### Calculated effective electron mass and lattice parameter c of crystals of space group R3m that contain bromine

The table lists effective electron mass and lattice parameter c for 10 crystals of space group R3m that contain bromine, calculated with PBE+D3(BJ) in VASP.

| crystal | electron mass (mₑ) | c (Å) |
|---|---|---|
| YVBr2N2 | 5.715 | 28.4722 |
| Ti2BrN2Cl | 1.369 | 27.5618 |
| Hf2BrN2Cl | 0.979 | 28.3803 |
| RbNaBr2O8 | 0.711 | 26.8227 |
| RbKBr2O8 | 0.634 | 27.4337 |
| CaMgPBr | 0.502 | 20.0536 |
| AuSbAsBr | 0.393 | 27.0601 |
| Mg2PBr | 0.189 | 20.4309 |
| MgZnBrN | 0.155 | 18.3011 |
| In2BrN | 0.097 | 25.1395 |

Where the effective electron mass is larger, the lattice parameter c is usually larger too. Compared with In2BrN, CaMgPBr has a larger effective electron mass (0.502 mₑ against 0.097 mₑ) but a smaller lattice parameter c (20.0536 Å against 25.1395 Å), contrary to the tendency. YVBr2N2 has the largest effective electron mass, at 5.715 mₑ. In2BrN has the smallest, at 0.097 mₑ.